## Crystals of two elements compared by maximum zone-centre phonon frequency without LO shift, static permittivity and band gap

For 13 crystals of two elements, the following table gives the maximum zone-centre phonon frequency without LO shift, static permittivity and band gap as calculated with PBEsol in VASP 6.6.1.

| crystal | structure | max. phonon at Γ, no LO shift (cm⁻¹) | static relative permittivity | band gap (eV) |
|---|---|---|---|---|
| CaF2 | Pnnm | 429.49 | 6.7 | 6.8 |
| K2S3 | Cmc2_1 | 448.83 | 7.7 | 1.2 |
| BeSe | zinc blende | 508.72 | 7.7 | 2.5 |
| Li3P | P6/mmm | 549.52 | 8.3 | 0.9 |
| CaTe | P6_3/mmc | 179.32 | 8.4 | 1.8 |
| Rb2S | Pnma | 190.29 | 9.5 | 2.0 |
| BaH2 | fluorite | 766.04 | 11.0 | 1.1 |
| Li3N | P6_3/mmc | 617.29 | 13.1 | 1.2 |
| SrO2 | I4/mmm | 936.35 | 14.2 | 2.8 |
| SiO2 | Pa-3 | 806.53 | 14.6 | 4.4 |
| Ga2O3 | C2/c | 756.97 | 15.6 | 2.5 |
| MgH2 | Pa-3 | 1295.83 | 33.3 | 2.4 |
| ZrO2 | P4_2/nmc | 641.43 | 50.0 | 4.0 |

Looking down the static permittivity column, the largest value belongs to ZrO2 (50.0) and the smallest to CaF2 (6.7). The static permittivity and the maximum zone-centre phonon frequency without LO shift mostly go up together in this table: a higher static permittivity usually comes with a higher maximum zone-centre phonon frequency without LO shift.

ZrO2 goes against this: its static permittivity is higher than that of SrO2 (50.0 against 14.2), yet its maximum zone-centre phonon frequency without LO shift is lower (641.43 cm⁻¹ against 936.35 cm⁻¹). The 4 crystals that contain oxygen have a mean static permittivity of 23.6. The others average 11.7.

Band gaps from PBEsol are typically smaller than measured band gaps.